Calculated minimum direct gap and mean nearest-neighbour distance, films that contain calcium

Runs in the unnamed plane-wave code with PBEsol gave the minimum direct gap and mean nearest-neighbour distance of the 8 films that contain calcium listed in the table.

```
crystal           crystal structure                     film  minimum direct gap (eV)  mean nearest-neighbour distance (Å)
Ca2SF2(11-20)                     –  10 Å, Ca at the surface                    3.119                                 2.37
Ca4Bi2O(100)                 I4/mmm                    9.4 Å                    0.241                                 2.67
SrCaTi2O6(100)                I-42m                    5.4 Å                    3.305                                 1.94
CaLi2SiO4(100)                I-42m                   10.0 Å                    3.942                                 1.79
CaMoO4(101)                  I4_1/a                    4.7 Å                    4.400                                 1.84
SrCaCu2P2(11-20)              P-3m1                    8.0 Å                    0.712                                 2.46
SrCaO4(100)                    I422                    7.3 Å                    2.428                                 1.81
SrCa4O5(010)                   C2/m                    5.1 Å                    1.518                                 2.28
```

CaMoO4(101) came out with the largest minimum direct gap (4.400 eV), while Ca4Bi2O(100) had the smallest minimum direct gap (0.241 eV). In most cases, a crystal with a larger mean nearest-neighbour distance showed a smaller minimum direct gap. One case ran the other way: SrCaTi2O6(100), with the larger mean nearest-neighbour distance (1.94 Å against 1.81 Å for SrCaO4(100)), had a minimum direct gap of 3.305 eV, larger than the 2.428 eV of SrCaO4(100). CaMoO4(101) and SrCaO4(100) had nearly the same mean nearest-neighbour distance (1.84 Å and 1.81 Å) but clearly different values of minimum direct gap (4.400 eV and 2.428 eV).